### Band gaps of crystals of space group P3m1 that contain tellurium

For 11 crystals of space group P3m1 that contain tellurium we have calculated the band gaps with SCAN, using GPAW, and the results are collected in the following table. The geometry of each crystal comes from an earlier relaxation with PBE, which is a different method from the one used here. The mean atomic mass in the table is not a result of the calculations. It follows directly from the formula.

```
crystal      mean atomic mass (u)  band gap (eV)
Mg4TeSeS2                    46.0          1.864
Mg2TeS                       52.1          2.033
BeCdTeSe                     82.0          1.566
ZnCdTeSe                     96.1          0.969
MgCd3Te2Se2                  96.8          0.769
ZnCd3Te2Se2                 102.0          0.332
Cd2TeSe                     107.8          0.475
CdHgTeSe                    129.9          0.000
CdPbTeSe                    131.5          0.892
CdPbTe2                     143.7          0.961
Hg2TeSe                     151.9          0.000
```

On the whole, the band gap is smaller where the mean atomic mass is higher. This is a tendency, not a strict law. The tendency does not hold for CdPbTe2 and ZnCd3Te2Se2. Here the crystal with the higher mean atomic mass, CdPbTe2 (143.7 u against 102.0 u), has the larger band gap: 0.961 eV against 0.332 eV.